Unnamed-code calculations at the PBEsol level supplied the static permittivity and lattice parameter c of the 7 crystals of space group P1 that contain nitrogen collected here.

| crystal | static relative permittivity | c (Å) |
|---|---|---|
| ZrHf2Si3N8 | 20.1 | 5.7524 |
| Zr2HfSi3N8 | 20.5 | 5.7547 |
| Mg4Si2GeSnN8 | 9.3 | 6.6369 |
| TiGe3N4O2 | 8.5 | 5.6185 |
| B3P2C6N | 8.2 | 5.5323 |
| Si3GeN4O2 | 6.6 | 5.3109 |
| Si2GeN4 | 8.7 | 7.9321 |

No other crystal in the table reaches the lattice parameter c of Si2GeN4, 7.9321 Å, and none falls below that of Si3GeN4O2, 5.3109 Å. A larger lattice parameter c generally goes with a higher static permittivity here, although individual crystals may not follow it. Si2GeN4 and ZrHf2Si3N8 do not fit the pattern. The lattice parameter c of Si2GeN4, 7.9321 Å, is larger than that of ZrHf2Si3N8, 5.7524 Å, but its static permittivity is lower: 8.7 versus 20.1.